### Electronic permittivity, volume per atom, longitudinal speed of sound and Debye temperature for a set of crystals of space group P4mm that contain oxygen

For 11 crystals of space group P4mm that contain oxygen, the electronic permittivity, volume per atom, longitudinal speed of sound and Debye temperature were calculated with PBEsol, using VASP, and are collected in the table that follows.

| crystal | electronic relative permittivity | volume per atom (Å³) | longitudinal speed of sound (km/s) | elastic Debye temperature (K) |
|---|---|---|---|---|
| Ba2TiPbO6 | 5.811 | 14.36 | 5.547 | 436.70 |
| Ba2ZrTiO6 | 5.364 | 13.81 | 6.683 | 537.92 |
| MoTeO6 | 5.775 | 13.66 | 8.207 | 657.32 |
| Ba2HfTiO6 | 5.267 | 13.61 | 6.301 | 513.32 |
| CaNbNO2 | 5.398 | 13.37 | 6.068 | 453.99 |
| CaTaNO2 | 5.516 | 13.06 | 5.585 | 424.27 |
| Ca2ZrTiO6 | 4.633 | 13.03 | 6.325 | 442.68 |
| TiSnO3 | 7.085 | 12.93 | 4.821 | 373.45 |
| PbTiO3 | 7.189 | 12.58 | 4.236 | 343.88 |
| NaTi2BiO6 | 5.840 | 12.20 | 4.672 | 350.43 |
| TaNbP2O10 | 4.155 | 12.06 | 6.691 | 536.60 |

Of the crystals in the table, PbTiO3 has the highest electronic permittivity, at 7.189, and TaNbP2O10 the lowest, at 4.155. A general tendency may be observed here: the higher the electronic permittivity, the lower, as a rule, the longitudinal speed of sound. The tendency does not hold in every case. Compare MoTeO6 and Ba2HfTiO6: the former has the higher electronic permittivity (5.775 against 5.267), but its longitudinal speed of sound is higher (8.207 km/s against 6.301 km/s). For MoTeO6 and NaTi2BiO6, the electronic permittivities are nearly equal (5.775, 5.840), whereas the longitudinal speeds of sound, 8.207 km/s and 4.672 km/s, differ markedly.